**Mean nearest-neighbour distance and minimum direct gap of crystals of space group P2_1/m: calculated values**

We calculated the mean nearest-neighbour distance and minimum direct gap of 18 crystals of space group P2_1/m using PBE+D3(BJ) as implemented in GPAW 26.7.0. The table below collects the values.

| crystal | mean nearest-neighbour distance (Å) | minimum direct gap (eV) |
|---|---|---|
| BiSbTe3 | 3.0216 | 0.16 |
| TiS3 | 2.2552 | 0.32 |
| ZrSeS | 2.5871 | 0.55 |
| Sn2SeS3 | 2.6039 | 0.97 |
| HfTiN2Cl2 | 2.1903 | 1.10 |
| Mo2Se3S | 2.4626 | 1.10 |
| W2Se3S | 2.4706 | 1.14 |
| HfS3 | 2.3418 | 1.15 |
| Mo2TeS3 | 2.4482 | 1.16 |
| In2SeS | 2.6171 | 1.21 |
| Mo2SeS3 | 2.4192 | 1.28 |
| W2SeS3 | 2.4273 | 1.34 |
| BiSbSe2I2 | 2.8658 | 1.36 |
| Ga2SeS | 2.4332 | 1.45 |
| MgHgI4 | 2.7738 | 1.67 |
| Al2SeS | 2.3972 | 1.70 |
| CdHgBr2Cl2 | 2.7181 | 2.18 |
| SbPO4 | 1.6347 | 4.34 |

Across these crystals, the mean nearest-neighbour distance and the minimum direct gap appeared to vary independently. The largest minimum direct gap belonged to SbPO4 (4.34 eV), the smallest to BiSbTe3 (0.16 eV).